## Calculated volume per atom and transverse speed of sound of crystals that contain phosphorus

Listed below are the volume per atom and transverse speed of sound of 21 crystals that contain phosphorus, as obtained from calculations at the PET-OMAD-S level with UPET.

| crystal | volume per atom (Å³) | transverse speed of sound (km/s) |
|---|---|---|
| In3SbP2 (I-4m2) | 28.2 | 2.121 |
| Al3Ga3Sb5P (P3m1) | 27.4 | 2.405 |
| AlPSe4 (I-4) | 25.3 | 1.724 |
| Al3In3As5P (P3m1) | 25.0 | 2.513 |
| Al3In3As5P (Cm) | 24.9 | 2.538 |
| Al2SbP (P3m1) | 24.5 | 2.944 |
| Al2Ga4Sb3P3 (P3m1) | 24.3 | 2.572 |
| AlGaSbP (I-4m2) | 24.2 | 2.794 |
| Lu4Sb2AsP (P2/m) | 24.1 | 1.520 |
| AlGaIn4P6 (Cm) | 23.6 | 2.803 |
| Ga4SbAs2P (P-42m) | 23.4 | 2.691 |
| Cd4P6ICl (C2) | 22.7 | 2.179 |
| Ga3InAs2P2 (Pm) | 22.7 | 2.716 |
| Ga3Sb2P5 (R3m) | 21.4 | 2.759 |
| Al2BAsP2 (I-4m2) | 17.9 | 3.938 |
| CaPd2P2 (Fmmm) | 16.3 | 2.843 |
| MoP (WC type) | 14.1 | 3.864 |
| VWPC (R3m) | 11.9 | 2.872 |
| Ag2AsPN4 (I-4) | 11.8 | 2.904 |
| LuPO4 (I4_1/amd) | 11.7 | 3.283 |
| TaAl2PO8 (P2) | 9.0 | 4.318 |

Crystals with a larger volume per atom tend to have a lower transverse speed of sound, although the trend is not without exceptions. One departure from the trend concerns Al2SbP and Cd4P6ICl. With 24.5 Å³ against 22.7 Å³, Al2SbP has the larger volume per atom, but its transverse speed of sound (2.944 km/s) is higher than that of Cd4P6ICl (2.179 km/s).

A comparison of Al2SbP and Lu4Sb2AsP shows that a nearly equal volume per atom (24.5 Å³, 24.1 Å³) can go with a clearly different transverse speed of sound (2.944 km/s, 1.520 km/s). The highest transverse speed of sound in the table belongs to TaAl2PO8, with 4.318 km/s. At the other end of the range lies Lu4Sb2AsP, with 1.520 km/s.